The table lists the mean nearest-neighbour distance and bulk modulus of 17 crystals that contain sodium. All values were calculated with PET-OMAD-S in UPET 0.3.1.

```
crystal             mean nearest-neighbour distance (Å)  bulk modulus (GPa)
NaLiN2O6 (R-3)                                     1.46               34.94
NaPN2 (I-42d)                                      1.84              136.33
NaNbO2 (P6_3/mmc)                                  2.19              148.39
NaAg2SbS4 (I-42m)                                  2.46               39.42
KNaY4Cu2S8 (Amm2)                                  2.54               54.62
NaW7 (P-4m2)                                       2.59              257.83
Na2Pd3Se4 (Fddd)                                   2.60               26.65
Na2Cd3Se2S2 (Cmm2)                                 2.62               37.41
BaNaSi4 (P2/m)                                     2.63               48.80
NaLiZn3Te4 (F-43m)                                 2.67               33.45
NaAgCl2 (P-3m1)                                    2.76               34.79
Na2Cd3Te4 (P-43m)                                  2.89               28.67
K3NaIn4Te8 (P422)                                  3.01               18.75
NaLi3I4 (Pm-3m)                                    3.03               20.30
NaCaI3 (Pnma)                                      3.06                8.51
Na2LiPb (F-43m)                                    3.18               18.07
Cs3NaI4 (Pm-3m)                                    3.72               10.51
```

In most pairs of crystals, the one with the larger mean nearest-neighbour distance has the lower bulk modulus. NaW7 and NaLiN2O6 go against this. Although NaW7 has the larger mean nearest-neighbour distance of the two (2.59 Å and 1.46 Å), its bulk modulus of 257.83 GPa is higher than the 34.94 GPa of NaLiN2O6. Compare NaW7 and Na2Pd3Se4. Their mean nearest-neighbour distances nearly match at 2.59 Å and 2.60 Å, while their bulk moduli are 257.83 GPa and 26.65 GPa.